Crystals of three elements: mean nearest-neighbour distance and maximum zone-centre phonon frequency without LO shift

The following table contains the mean nearest-neighbour distance and maximum zone-centre phonon frequency without LO shift of 13 crystals of three elements. All values are calculated, using PBE+D3(BJ) in Quantum ESPRESSO 7.5.

| crystal | structure | mean nearest-neighbour distance (Å) | max. phonon at Γ, no LO shift (cm⁻¹) |
|---|---|---|---|
| Bi2Te2S | R-3m | 3.01 | 192.0 |
| In2TeSe | R3m | 2.75 | 207.3 |
| Sb2Te2S | R3m | 2.90 | 208.2 |
| LiAlTe2 | R-3m | 2.82 | 349.4 |
| Al2SeS | P-6m2 | 2.38 | 483.2 |
| SiPbP2 | P3m1 | 2.35 | 526.7 |
| MgSn3O4 | Amm2 | 2.11 | 563.1 |
| Rb5PH2 | P4/mmm | 2.91 | 644.6 |
| LiInO2 | P4/nmm | 1.98 | 704.6 |
| SiGeN2 | R3m | 1.82 | 906.4 |
| GeSiC2 | P-6m2 | 1.82 | 922.5 |
| B2PN | P-6m2 | 1.68 | 1348.5 |
| RbHO | P2_1/m | 1.58 | 3795.1 |

The highest maximum zone-centre phonon frequency without LO shift in the table belongs to RbHO, at 3795.1 cm⁻¹. The lowest belongs to Bi2Te2S, at 192.0 cm⁻¹. A larger mean nearest-neighbour distance generally goes together with a lower maximum zone-centre phonon frequency without LO shift in this table. The tendency does not hold for Rb5PH2 and In2TeSe. Although the mean nearest-neighbour distance of Rb5PH2 is larger (2.91 Å, compared with 2.75 Å), its maximum zone-centre phonon frequency without LO shift of 644.6 cm⁻¹ is higher than the 207.3 cm⁻¹ of In2TeSe. For the 3 entries that contain oxygen, the maximum zone-centre phonon frequency without LO shift averages 1687.6 cm⁻¹. The remaining entries average 578.9 cm⁻¹.